For 7 crystals of the CsCl type I ran PW91 calculations in SIESTA to get the lattice parameter a, density and degree of spin polarisation near the Fermi level. The values are in the table.

| crystal | a (Å) | density (g/cm³) | degree of spin polarisation (%) |
|---|---|---|---|
| CoPt | 3.0183 | 15.3 | 87.53 |
| FePd | 3.0524 | 9.5 | 82.87 |
| FeNi | 2.8585 | 8.1 | 79.63 |
| FePt | 3.0699 | 14.4 | 78.10 |
| TiAu | 3.2693 | 11.6 | 27.26 |
| TiAg | 3.2802 | 7.3 | 11.68 |
| MnZn | 2.9878 | 7.5 | 0.90 |

As a rough rule, a higher density comes with a higher degree of spin polarisation near the Fermi level in these crystals. One exception is FePt: its density is higher than that of FePd (14.4 g/cm³ against 9.5 g/cm³), yet its degree of spin polarisation near the Fermi level is lower (78.10 % against 82.87 %).